In the table, 19 crystals of space group P3m1 are given with their mean nearest-neighbour distance and formation energy, which were obtained from PBEsol calculations in VASP. No calculation is needed for the mean atomic mass, which is given by the formula.

| crystal | mean atomic mass (u) | mean nearest-neighbour distance (Å) | formation energy (eV/atom) |
|---|---|---|---|
| AlInB4N6 | 22.4 | 1.63 | −0.622 |
| GeC | 42.3 | 1.87 | 0.781 |
| Si3C | 24.1 | 2.02 | 0.275 |
| ZrNb4VN6 | 49.8 | 2.16 | −1.317 |
| CeScO3 | 46.6 | 2.17 | −3.379 |
| TiTaCN | 63.7 | 2.19 | −0.859 |
| ZnSiP2 | 38.9 | 2.25 | −0.178 |
| ScBi3O6 | 76.8 | 2.28 | −1.741 |
| YGa7P8 | 51.5 | 2.38 | −0.427 |
| In2CoNi2 | 81.2 | 2.46 | 0.070 |
| Si4Ge3Sn5 | 77.0 | 2.51 | 0.141 |
| Al2NiAu | 77.4 | 2.54 | −0.157 |
| TaWSi | 131.0 | 2.56 | 0.183 |
| Ta3NbIr8 | 181.1 | 2.62 | −0.283 |
| In2BiP | 117.4 | 2.65 | 0.023 |
| Hg4Te2SeS | 146.1 | 2.68 | −0.132 |
| Mg2Zn3PbTe6 | 101.5 | 2.71 | −0.460 |
| Zn2CdHg3Te6 | 134.2 | 2.73 | −0.240 |
| InAgSn | 113.8 | 2.86 | 0.026 |

The formation energy cannot be told from the mean nearest-neighbour distance here, since no clear relation between the two is found. ZrNb4VN6 and CeScO3 are almost alike in mean nearest-neighbour distance (2.16 Å, 2.17 Å) but clearly apart in formation energy (−1.317 eV/atom, −3.379 eV/atom).